Listed are 7 point defects in crystals that contain tin with their change in volume per atom, substitution energy and distance to the site's neighbours, each calculated with rev-vdW-DF2 in Quantum ESPRESSO 7.5.

| crystal | crystal structure | defect | change in volume (%) | substitution energy (eV) | mean distance to neighbours (Å) |
|---|---|---|---|---|---|
| Mg2CdSnO4 | Pm | Ga-doped, cell of 32 atoms | 1.500 | 2.63 | 1.978 |
| Sn2PbO3 | P4/nmm | Bi-doped, cell of 24 atoms | -3.039 | 1.42 | 2.287 |
| SnSeS | P3m1 | Mo-doped, cell of 24 atoms | -1.966 | -0.15 | 2.452 |
| NbSnSe2S2 | P3m1 | Ta-doped, cell of 24 atoms | 0.083 | 0.05 | 2.565 |
| ZnSnTeSe | P3m1 | Al-doped, cell of 32 atoms | -0.279 | -0.03 | 2.570 |
| PtSnS4 | P3m1 | Bi-doped, cell of 24 atoms | 3.247 | 1.10 | 2.709 |
| SnBiSbSe4 | R3m | Cl-doped, cell of 28 atoms | 0.521 | -0.21 | 3.113 |

No crystal in the table exceeds the substitution energy of Ga-doped Mg2CdSnO4 (2.63 eV), and none falls below that of Cl-doped SnBiSbSe4 (-0.21 eV). A larger distance to the site's neighbours mostly goes with a lower substitution energy. An exception is Bi-doped PtSnS4: its distance to the site's neighbours is larger than that of Mo-doped SnSeS (2.709 Å against 2.452 Å), yet its substitution energy is higher (1.10 eV against -0.15 eV). Averaged over the 4 crystals that contain selenium, the substitution energy is -0.08 eV, against 1.72 eV for the rest. Energies are for neutral defects whose atoms are exchanged with the pure elements.